The following table reports calculated values of the volume per atom and density for 11 crystals that contain tantalum, obtained at the PET-OMAD-S level in UPET. The column of mean atomic masses derives from the formulas and not from the calculations.

```
crystal    structure  mean atomic mass (u)  volume per atom (Å³)  density (g/cm³)
Ta3Ru         P4/mmm                 161.0                  16.5           16.183
TaNbW2Mo2       Amm2                 138.9                  16.1           14.302
Ta2W2Mo3        C2/m                 145.3                  16.0           15.072
Ta3Pt5W2      P4/mmm                 188.6                  15.5           20.231
TaSi            Pnma                 104.5                  15.0           11.537
TaWSi2Ge2       F222                  94.4                  14.6           10.735
Ta5WN3            Cm                 125.6                  12.9           16.172
TaCd2N3         C2/m                  74.6                  12.3           10.043
TaCuN2          R-3m                  68.1                  12.2            9.268
TaNb4C5         C2/m                  61.3                  11.0            9.235
TaV2CN2         Amm2                  53.8                   9.3            9.576
```

On the whole, the mean atomic mass and the volume per atom rise together: where the mean atomic mass is higher, the volume per atom is usually larger too. A counterexample is provided by Ta3Pt5W2, whose mean atomic mass is higher than that of TaNbW2Mo2 (188.6 u against 138.9 u) while its volume per atom is smaller (15.5 Å³ against 16.1 Å³).

A mean volume per atom of 11.7 Å³ is found for the 4 crystals that contain nitrogen, whereas the others reach an average of 15.0 Å³. TaV2CN2 has the smallest volume per atom in the table, 9.3 Å³, whereas that of Ta3Ru, 16.5 Å³, is the largest.